This table lists the effective hole mass and effective electron mass of 12 crystals of three elements. The values were calculated with PBE+D3(BJ) in CP2K.

```
crystal   structure  hole mass (mₑ)  electron mass (mₑ)
Zn3Te2Se       P3m1            0.21               0.093
AlCuS2        I-42d            0.70               0.211
AlGa3P4         R3m            0.23               0.336
SrIF         P4/nmm            0.87               0.420
Ga2TeSe          Cm            0.30               0.228
Si4SnC5        P3m1            0.61               0.404
BaAg2S2       P-3m1            0.34               0.154
GaInSe2         R3m            0.12               0.072
Ga3InSe4       P3m1            0.17               0.089
CaCdF4       P4/nmm            1.24               0.628
Sn3Se4S2        P-1            0.55               0.279
LaIO         P4/nmm            0.72               0.569
```

Most crystals with a larger effective electron mass also show a larger effective hole mass. This does not have to hold for every pair. Comparing AlGa3P4 and AlCuS2 shows an exception. The effective electron mass is larger for AlGa3P4 (0.336 mₑ) than for AlCuS2 (0.211 mₑ). The effective hole mass, however, is smaller for AlGa3P4 (0.23 mₑ) than for AlCuS2 (0.70 mₑ).